Each row of the table is one of 9 crystals of space group C2/m, with its band gap, mean nearest-neighbour distance and density as obtained from HSE06 calculations in VASP 6.6.1.

| crystal | band gap (eV) | mean nearest-neighbour distance (Å) | density (g/cm³) |
|---|---|---|---|
| Mg2GeSnO6 | 4.26 | 1.97 | 5.6 |
| MgVS2 | 2.64 | 2.55 | 3.4 |
| LaInAu2O4 | 2.48 | 2.08 | 8.6 |
| AlWO4 | 2.36 | 1.90 | 7.7 |
| LaGaAu2O4 | 2.07 | 2.02 | 8.8 |
| SrBiO3 | 1.22 | 2.20 | 7.4 |
| SnPb5Te6 | 0.91 | 3.22 | 7.8 |
| SnPb5S6 | 0.62 | 2.95 | 7.1 |
| SnPb5Se6 | 0.56 | 3.05 | 7.8 |

As a general tendency, the mean nearest-neighbour distance and the band gap move in opposite directions: crystals whose mean nearest-neighbour distance is larger usually have a smaller band gap. LaGaAu2O4 and MgVS2 are one counterexample. The mean nearest-neighbour distance of MgVS2 (2.55 Å) is larger than that of LaGaAu2O4 (2.02 Å), but the band gap of MgVS2 (2.64 eV) is larger than that of LaGaAu2O4 (2.07 eV). The two ends of the band gap column are Mg2GeSnO6, whose value of 4.26 eV is the largest, and SnPb5Se6, whose value of 0.56 eV is the smallest.